### Crystals that contain vanadium: elastic constant C13 and volume per atom

The table below gives the calculated elastic constant C13 and volume per atom of 10 crystals that contain vanadium, obtained with GFN1-xTB in tblite. Note on the columns: the mean atomic mass is taken from the formula, not calculated.

| crystal | structure | C13 (GPa) | volume per atom (Å³) | mean atomic mass (u) |
|---|---|---|---|---|
| V3WC4 | P-3m1 | 106.0 | 9.197 | 48.1 |
| Ti3V2CN4 | R-3m | 145.4 | 8.465 | 31.4 |
| V5CN4 | I4/m | 115.5 | 8.365 | 32.3 |
| HfV5CN5 | P3m1 | 92.4 | 8.769 | 42.9 |
| Nb7V | I4/mmm | 102.2 | 17.655 | 87.7 |
| Ti4VC5 | R-3m | 175.2 | 9.426 | 30.2 |
| VGa3O7 | R3m | 70.8 | 11.880 | 33.8 |
| HfTiV2C2N2 | P4/mmm | 94.8 | 9.411 | 47.5 |
| TiVCN | P4/mmm | 136.9 | 8.789 | 31.2 |
| VSi5C6 | P-4m2 | 118.6 | 11.181 | 22.0 |

The mean atomic mass generally runs against the elastic constant C13: where one is higher, the other is usually lower. Not every pair fits. V3WC4 has an elastic constant C13 of 106.0 GPa and VGa3O7 one of 70.8 GPa, yet the mean atomic mass of V3WC4 (48.1 u) is higher than that of VGa3O7 (33.8 u). The highest elastic constant C13 belongs to Ti4VC5 (175.2 GPa), the lowest elastic constant C13 to VGa3O7 (70.8 GPa). Of the crystals listed, 4 contain titanium. Their mean elastic constant C13 is 138.1 GPa, compared with 100.9 GPa for the rest.